Table of maximum atomic spin moment, band gap and density for crystals of four elements

Here we compare 6 crystals of four elements. We calculate their maximum atomic spin moment, band gap and density with PBEsol, using Quantum ESPRESSO 7.5. Measured band gaps are usually larger than those that PBEsol gives.

<table>
<tr><th>crystal</th><th>structure</th><th>max. spin moment of an atom (μB)</th><th>band gap (eV)</th><th>density (g/cm³)</th></tr>
<tr><td>FeCoNiPd</td><td>P2/m</td><td>2.9</td><td>0.0</td><td>9.8</td></tr>
<tr><td>Cs2MnHgF6</td><td>Fm-3m</td><td>2.5</td><td>1.4</td><td>5.2</td></tr>
<tr><td>Hf2CrCN2</td><td>I4mm</td><td>2.3</td><td>0.0</td><td>11.4</td></tr>
<tr><td>Hf3Ti3Cr2N8</td><td>Immm</td><td>2.1</td><td>0.0</td><td>9.2</td></tr>
<tr><td>TaCoAgRu</td><td>Pmmm</td><td>0.8</td><td>0.0</td><td>13.2</td></tr>
<tr><td>Li3NbCu4O8</td><td>C2/m</td><td>0.5</td><td>0.0</td><td>5.4</td></tr>
</table>

On the whole, the crystals with the larger band gap have the lower density. Of all entries, TaCoAgRu shows the highest density (13.2 g/cm³), while Cs2MnHgF6 shows the lowest density (5.2 g/cm³).